**Density, band gap and volume per atom for a set of crystals of space group P2_1/m**

For 10 crystals of space group P2_1/m, I calculated the density, band gap and volume per atom with PBE+D3(BJ) in VASP 6.6.1. The results are in the table below. The mean atomic mass is simply derived from the formula and is not a calculated result.

```
crystal    density (g/cm³)  mean atomic mass (u)  band gap (eV)  volume per atom (Å³)
WMoTe4                8.95                 131.7           0.00                 24.44
MoTe2                 8.02                 117.0           0.00                 24.24
TiSnSe4               5.69                  80.4           0.00                 23.47
WMoSe4                8.13                  99.3           0.00                 20.28
CdBiBrO2              7.10                  86.7           2.57                 20.27
ReWSe4                9.39                 114.3           0.00                 20.21
HfTiBr2N2             5.85                  69.0           1.12                 19.61
Mo2Se3S               6.65                  76.8           0.69                 19.17
W2SeS3                8.31                  90.5           0.83                 18.07
WMoS4                 6.42                  68.0           0.00                 17.59
```

There is a general tendency for the density to be higher where the mean atomic mass is higher. For MoTe2 and W2SeS3 the tendency is reversed. The mean atomic mass is 117.0 u for MoTe2 and 90.5 u for W2SeS3, while the density is 8.02 g/cm³ and 8.31 g/cm³, so that the density of MoTe2 is lower despite its higher mean atomic mass. The lower density of MoTe2 compared with W2SeS3 comes from the space its atoms occupy. Each takes up 24.24 Å³ on average, against 18.07 Å³, and this outweighs their greater mass. Down the group, the density becomes larger at each step, as the series WMoS4 6.42 g/cm³, WMoSe4 8.13 g/cm³, WMoTe4 8.95 g/cm³ shows.